# A table of band gap and mean nearest-neighbour distance for crystals of space group Ima2

For 12 crystals of space group Ima2 I computed the band gap and mean nearest-neighbour distance with PBE in VASP. The table gives the results.

| crystal | band gap (eV) | mean nearest-neighbour distance (Å) |
|---|---|---|
| Al2CO | 0.00 | 1.92 |
| GaAlN2 | 2.61 | 1.92 |
| Al2GaInAsP3 | 1.22 | 2.43 |
| Al2SbP | 0.29 | 2.47 |
| GaIn3AsP3 | 0.25 | 2.49 |
| Mg2SeS | 2.68 | 2.50 |
| GaInSbP | 0.00 | 2.56 |
| Cd2SeS | 0.67 | 2.60 |
| PrMnCo | 0.00 | 2.63 |
| BaCeNCl3 | 1.38 | 2.68 |
| GaTlTeSe | 0.51 | 2.75 |
| MgSnTeSe | 0.17 | 2.79 |

Knowing the mean nearest-neighbour distance of a crystal here says little about its band gap. The mean nearest-neighbour distance hardly separates Al2SbP (2.47 Å) from Mg2SeS (2.50 Å), but the band gap does, at 0.29 eV and 2.68 eV. The band gaps here come from PBE, which usually gives values smaller than measured ones.